This table reports calculated mean nearest-neighbour distance and density for 16 crystals of two elements. The calculations were made with PBEsol in the unnamed code. The mean atomic mass follows directly from the formula and does not depend on the calculations.

```
crystal  structure  mean nearest-neighbour distance (Å)  density (g/cm³)  mean atomic mass (u)
NbAu3       P4/mmm                               2.8625            16.71                   171
ZnAu     CsCl type                               2.7093            14.23                   131
In4Te3        R-3m                               3.0489             6.77                   120
SnSb          I4mm                               2.8866             6.82                   120
RuSn        P6/mmm                               2.7069             9.46                   110
GeSn3          R3m                               2.6982             5.60                   107
Ga3Ir     P4_2/mnm                               2.4461             9.58                   100
GaAg3         R-3m                               2.8467             9.96                    98
La2Co3        Cmce                               2.5783             8.35                    91
Ti3Ir        Pm-3n                               2.5511             9.16                    84
LiAg3     P6_3/mmc                               2.8024             8.56                    83
Ge9Sn          R3m                               2.4726             5.34                    77
Ga2Ge       I4/mcm                               2.6532             6.23                    71
WS3      ReO3 type                               2.3188             4.66                    70
InNi4        P-6m2                               2.4870             9.21                    70
Nb2N3        P-3m1                               1.8460             7.37                    46
```

The table shows a general trend of higher mean atomic masses in crystals with larger mean nearest-neighbour distances. The tendency does not hold for Ga2Ge and Ga3Ir. The mean nearest-neighbour distance is 2.6532 Å for Ga2Ge and 2.4461 Å for Ga3Ir, so it is larger for Ga2Ge, whereas the mean atomic mass of Ga2Ge (71 u) is lower than that of Ga3Ir (100 u). The mean nearest-neighbour distance ranges from 1.8460 Å for Nb2N3 to 3.0489 Å for In4Te3. With a mean nearest-neighbour distance of 2.8625 Å, NbAu3 is close to GaAg3 at 2.8467 Å. Their mean atomic masses, 171 u and 98 u, are clearly different.